**Results for crystals of space group C2/m that contain sulfur: formation energy and Poisson's ratio**

This table collects calculated values of formation energy and Poisson's ratio for 16 crystals of space group C2/m that contain sulfur. The calculations used SevenNet-l3i5 as implemented in SevenNet. The column of mean atomic masses is taken from the formulas rather than computed.

| crystal | mean atomic mass (u) | formation energy (eV/atom) | Poisson's ratio |
|---|---|---|---|
| Pb2SeS | 131 | -0.551 | 0.2979 |
| Pb4SeS3 | 125 | -0.546 | 0.2965 |
| Hg4SeS3 | 122 | 0.014 | 0.3945 |
| GePb5Se2S4 | 116 | -0.472 | 0.2916 |
| ZnPb5Se2S4 | 116 | -0.505 | 0.2141 |
| TaPb2BiS6 | 100 | -0.560 | 0.3902 |
| TaPb2SbS6 | 91 | -0.524 | 0.3887 |
| Ba2PbBiS6 | 88 | -0.885 | 0.4182 |
| TaPb2AsS6 | 86 | -0.478 | 0.3804 |
| ScTaPb2S6 | 83 | -0.963 | 0.3541 |
| Cd4PbS5 | 82 | -0.511 | 0.3224 |
| Cd5SeS4 | 77 | -0.502 | 0.3166 |
| TiSn3Se4S4 | 71 | -0.552 | 0.2851 |
| Co2NiSn2S2 | 68 | -0.376 | 0.3375 |
| Sr2PtSO6 | 50 | -1.600 | 0.3063 |
| Ba2SO5 | 48 | -2.294 | 0.3511 |

The Poisson's ratio ranges from 0.2141 for ZnPb5Se2S4 to 0.4182 for Ba2PbBiS6. Within this set, knowing the Poisson's ratio of a crystal says little about its formation energy. The Poisson's ratio hardly separates ScTaPb2S6 (0.3541) from Ba2SO5 (0.3511). The formation energy does, with -0.963 eV/atom against -2.294 eV/atom.